### Computed density and volume per atom of selected crystals of two elements

For 7 crystals of two elements, the density and volume per atom were calculated with PBEsol+D3(BJ) using GPAW 26.7.0, and the results are collected in the table below. The mean atomic mass needs no calculation, since it follows from the formula alone.

```json
[
  {"crystal": "CuAu3", "structure": "Cu3Au type", "mean atomic mass (u)": 163.6, "density (g/cm³)": 17.66, "volume per atom (Å³)": 15.38},
  {"crystal": "PtMo3", "structure": "Cu3Au type", "mean atomic mass (u)": 120.7, "density (g/cm³)": 13.66, "volume per atom (Å³)": 14.68},
  {"crystal": "NiPt3", "structure": "Cu3Au type", "mean atomic mass (u)": 161.0, "density (g/cm³)": 19.58, "volume per atom (Å³)": 13.65},
  {"crystal": "Ti2Co", "structure": "cubic Laves", "mean atomic mass (u)": 51.6, "density (g/cm³)": 6.38, "volume per atom (Å³)": 13.41},
  {"crystal": "TiRh3", "structure": "Cu3Au type", "mean atomic mass (u)": 89.1, "density (g/cm³)": 11.04, "volume per atom (Å³)": 13.41},
  {"crystal": "AlNi3", "structure": "Fm-3m", "mean atomic mass (u)": 50.8, "density (g/cm³)": 7.85, "volume per atom (Å³)": 10.74},
  {"crystal": "CrB2", "structure": "P6/mmm", "mean atomic mass (u)": 24.5, "density (g/cm³)": 5.56, "volume per atom (Å³)": 7.33}
]
```

At the top of the range for volume per atom is CuAu3, with 15.38 Å³. At the bottom is CrB2, with 7.33 Å³. The volume per atom and the mean atomic mass broadly move together. A crystal with a larger volume per atom will usually have a higher mean atomic mass, though not always. The trend does not hold everywhere. Compare PtMo3 and NiPt3, with a volume per atom of 14.68 Å³ and 13.65 Å³ respectively. Although PtMo3 has the larger volume per atom, its mean atomic mass of 120.7 u is lower than the 161.0 u found for NiPt3. The volume per atom hardly distinguishes NiPt3 from TiRh3, with 13.65 Å³ against 13.41 Å³. The mean atomic mass, by contrast, is 161.0 u for NiPt3 and 89.1 u for TiRh3.